Crystals of three elements: effective hole mass and effective electron mass from calculation

Using LDA as implemented in VASP 6.6.1, we computed the effective hole mass and effective electron mass of 7 crystals of three elements, and the table shows them side by side. All geometries had first been relaxed with HSE06, a different method from the one used here. One column stands apart: the mean atomic mass follows from the composition, not from the calculations.

| crystal | structure | hole mass (mₑ) | mean atomic mass (u) | electron mass (mₑ) |
|---|---|---|---|---|
| RbNbO3 | R3m | 1.7 | 45 | 1.3 |
| KNbO3 | R3m | 1.7 | 36 | 0.9 |
| LaGaO3 | R-3c | 1.3 | 51 | 0.5 |
| ScInS2 | P6_3/mmc | 0.3 | 56 | 0.4 |
| LuGaO3 | R-3c | 1.4 | 59 | 0.4 |
| Al2GeSe | I-42d | 0.5 | 51 | 0.3 |
| Ag2SiSe3 | Cmc2_1 | 0.7 | 80 | 0.1 |

A mean effective hole mass of 1.5 mₑ for the 4 crystals that contain oxygen stands against 0.5 mₑ for all the others. A larger effective electron mass generally goes with a larger effective hole mass here, although individual crystals may not follow it. One pair that goes against it is ScInS2 and Ag2SiSe3. Although ScInS2 has the larger effective electron mass, 0.4 mₑ compared with 0.1 mₑ, its effective hole mass of 0.3 mₑ is smaller than the 0.7 mₑ of Ag2SiSe3.